Calculated maximum gap near the Fermi level and maximum atomic spin moment of point defects in crystals that contain indium

All values of maximum gap near the Fermi level and maximum atomic spin moment in the table refer to 9 point defects in crystals that contain indium and were computed with the unnamed code at the r2SCAN level. The geometries were taken from earlier relaxations performed with PBEsol.

| crystal | crystal structure | defect | max. gap near the Fermi level (eV) | max. spin moment of an atom (μB) |
|---|---|---|---|---|
| KInTe2 | I4/mcm | Ti-doped, cell of 32 atoms | 0.844 | 0.84 |
| GaIn3P4 | Amm2 | Ti-doped, cell of 32 atoms | 0.747 | 0.66 |
| ScInCdO4 | R3m | middle pair of N dopants, cell of 28 atoms | 1.021 | 0.61 |
| ScGaIn2O6 | R3 | Sc vacancy, cell of 39 atoms | 2.510 | 0.51 |
| ZnIn2O4 | spinel | In vacancy, cell of 27 atoms | 1.337 | 0.42 |
| Al2GaInO6 | Cm | Pb-doped, cell of 40 atoms | 1.248 | 0.27 |
| ScInCu2O4 | P-3m1 | In vacancy, −1% biaxial strain in the (0001) plane, cell of 31 atoms | 1.702 | 0.25 |
| Sc3Zn2InO8 | Cm | Sc vacancy (site 1 of 3), cell of 27 atoms | 2.818 | 0.24 |
| Al3GaIn2N6 | Cm | N vacancy (next to 3 Al and 1 Ga), cell of 35 atoms | 1.801 | 0.06 |

Of all entries, the Sc vacancy in Sc3Zn2InO8 shows the largest maximum gap near the Fermi level, 2.818 eV, and Ti-doped GaIn3P4 the smallest, 0.747 eV. Across the table, the maximum atomic spin moment generally runs opposite to the maximum gap near the Fermi level: where the maximum gap near the Fermi level is larger, the maximum atomic spin moment is usually smaller. For the Sc vacancy in ScGaIn2O6 and Pb-doped Al2GaInO6 the tendency does not hold. With 2.510 eV, the maximum gap near the Fermi level of the Sc vacancy in ScGaIn2O6 is larger than the 1.248 eV of Pb-doped Al2GaInO6, yet its maximum atomic spin moment, 0.51 μB, is larger than 0.27 μB. The 4 crystals that contain scandium have a mean maximum gap near the Fermi level of 2.013 eV, while the remaining ones average 1.195 eV.